This table collects the electron affinity and ionisation energy of 6 films with (110) faces. Each value was calculated in VASP with PBE+D3(BJ).

| crystal | crystal structure | film | electron affinity (eV) | ionisation energy (eV) |
|---|---|---|---|---|
| LiCl(110) | rock salt | 14.3 Å | 1.53 | 6.688 |
| ZnS(110) | zinc blende | 11.4 Å | 3.65 | 6.043 |
| AlSb(110) | zinc blende | 19.5 Å | 4.18 | 4.792 |
| GaAs(110) | zinc blende | 10.1 Å | 4.11 | 4.872 |
| AlN(110) | rock salt | 7.2 Å | 3.70 | 4.435 |
| ZnTe(110) | zinc blende | 10.9 Å | 3.41 | 5.122 |

The largest electron affinity in the table belongs to AlSb(110) (4.18 eV), the smallest to LiCl(110) (1.53 eV). For most pairs of crystals, the one with the higher ionisation energy has the smaller electron affinity. The trend does not hold for ZnS(110) and ZnTe(110). Although the ionisation energy of ZnS(110) is higher, at 6.043 eV compared with 5.122 eV, its electron affinity is larger: 3.65 eV against 3.41 eV.